The distance to the site's neighbours and change in volume per atom in this table come from PBE calculations in the unnamed plane-wave code and cover 14 point defects in crystals that contain phosphorus.

```
crystal,crystal structure,defect,mean distance to neighbours (Å),change in volume (%)
BP,I-4m2,"Ge-doped, +1.5% biaxial strain in the (001) plane, cell of 32 atoms",2.246,1.4
AlGa3As2P2,Cm,"Zn-doped, cell of 32 atoms",2.407,-0.2
AlGa2In2P5,I-4m2,"Ge-doped, cell of 50 atoms",2.585,0.5
NbP,I4_1md,"Zr-doped, cell of 36 atoms",2.598,0.9
InCuPI,I2_12_12_1,12.5% Zn,2.346,1.1
Al7InAs2P6,C2,"Ge-doped, cell of 32 atoms",2.483,0.6
TaNb3AsP3,Pmm2,8.33% S,2.551,-0.2
AlInP2,R3m,"Cd-doped, cell of 52 atoms",2.538,-0.2
Nb6AsP5,C2,"Zr-doped, cell of 60 atoms",2.606,0.5
Ga2In2AsPN2,Pm,"Si-doped, cell of 24 atoms",2.367,4.8
AlInSbP,R3m,25% S,2.643,2.0
Ga2InP3,Cm,"11.1% Mg, −3.6% biaxial strain in the (11-20) plane",2.435,-0.2
Fe3P,I-4,25% S,2.314,0.1
In2PN,P-4m2,"Sn-doped, cell of 32 atoms",2.346,0.2
```

I see no clear relation between change in volume per atom and distance to the site's neighbours in this table. Averaged over the 3 crystals that contain niobium, the distance to the site's neighbours is 2.585 Å, against 2.428 Å for the rest.